The numbers below are calculated, not measured. They give defect formation energy and maximum gap near the Fermi level for 15 point defects in crystals that contain bismuth, from r2SCAN runs in VASP 6.6.1.

```
crystal      crystal structure                                                             defect  defect formation energy (eV)  max. gap near the Fermi level (eV)
BiSbO4                    C2/c                                Bi-on-Sb antisite, cell of 36 atoms                          2.82                                2.54
ScBiSO2                  P-6m2                                       Sc vacancy, cell of 29 atoms                         10.37                                2.45
KBiS2                     R-3m                                       Bi vacancy, cell of 27 atoms                          4.84                                1.99
SrAgBiSe3               P2_1/m                                       Bi vacancy, cell of 23 atoms                          3.31                                1.70
LiBiO3                     R-3                                  Li interstitial, cell of 41 atoms                         -2.64                                1.60
SrBi2O6                  P-31m                                Sr-on-Bi antisite, cell of 27 atoms                          2.29                                1.22
Bi4Sb2Te9                    –                         Bi-on-Sb antisite, sheet, cell of 30 atoms                         -0.34                                1.05
BiSbSe3                      –        Se vacancy (next to 3 Bi and 3 Sb), sheet, cell of 34 atoms                          1.64                                0.87
BiSbS3                       –  Sb-on-S antisite (next to 1 Bi and 2 Sb), sheet, cell of 20 atoms                          1.41                                0.87
Bi2Sb4Te9                    –           Sb-on-Te antisite (site 3 of 9), sheet, cell of 30 atoms                          1.16                                0.75
BiSb3Te3S3                   –         S vacancy (next to 2 Bi and 1 Sb), sheet, cell of 19 atoms                          1.66                                0.74
BiSb3Te2Se4                  –                  Sb vacancy (site 1 of 3), sheet, cell of 19 atoms                          2.18                                0.73
BiVO4                   I4_1/a                                        V vacancy, cell of 23 atoms                         14.98                                0.49
Na3Bi                    Fm-3m               Na vacancy (next to 4 Bi and 4 Na), cell of 31 atoms                          0.06                                0.37
Ba2TaBiO6                  R-3                                Bi-on-Ta antisite, cell of 40 atoms                          7.71                                0.33
```

The highest defect formation energy in the table belongs to the V vacancy in BiVO4 (14.98 eV). The lowest belongs to the Li interstitial in LiBiO3 (-2.64 eV). In this set, maximum gap near the Fermi level and defect formation energy look unrelated. Of these crystals, 6 contain oxygen. Their mean defect formation energy is 5.92 eV, against 1.77 eV for the rest.

For the defects: they are neutral, and atoms go to or come from the pure elements.